For 10 crystals that contain indium, minimum direct gap and mean nearest-neighbour distance were computed at the LDA level using CP2K and are summarized in the table. The mean atomic mass is not a calculated quantity. It follows directly from the chemical formula.

```
crystal             minimum direct gap (eV)  mean atomic mass (u)  mean nearest-neighbour distance (Å)
Al2InP2N (I-4m2)                      0.281                  40.8                               2.1873
VInSi2O8 (I-4m2)                      1.200                  29.2                               1.6871
In4I2BrCl (Cm)                        0.859                 103.6                               3.0353
ScIn3N4 (Pc)                          0.944                  55.7                               2.1091
Al2GaIn2As5 (Imm2)                    0.547                  72.8                               2.4702
InBO3 (R-3c)                          3.351                  34.7                               1.5313
GaInS3 (Cmc2_1)                       1.694                  56.1                               2.3194
Y2GaInN4 (Pm)                         0.826                  52.3                               2.0680
InAlN2 (Pca2_1)                       1.706                  42.5                               1.9390
Al3InN4 (P-43m)                       2.821                  31.5                               1.9231
```

Among the listed crystals, minimum direct gap is largest for InBO3 (3.351 eV) and smallest for Al2InP2N (0.281 eV). The data show a general trend of minimum direct gap falling with increasing mean nearest-neighbour distance. Compared with Al2InP2N, In4I2BrCl has a larger mean nearest-neighbour distance (3.0353 Å against 2.1873 Å), while its minimum direct gap is larger (0.859 eV against 0.281 eV). Another exception concerns GaInS3 and Y2GaInN4. Although GaInS3 has the larger mean nearest-neighbour distance of the two (2.3194 Å against 2.0680 Å), the minimum direct gap of GaInS3 is larger (1.694 eV against 0.826 eV).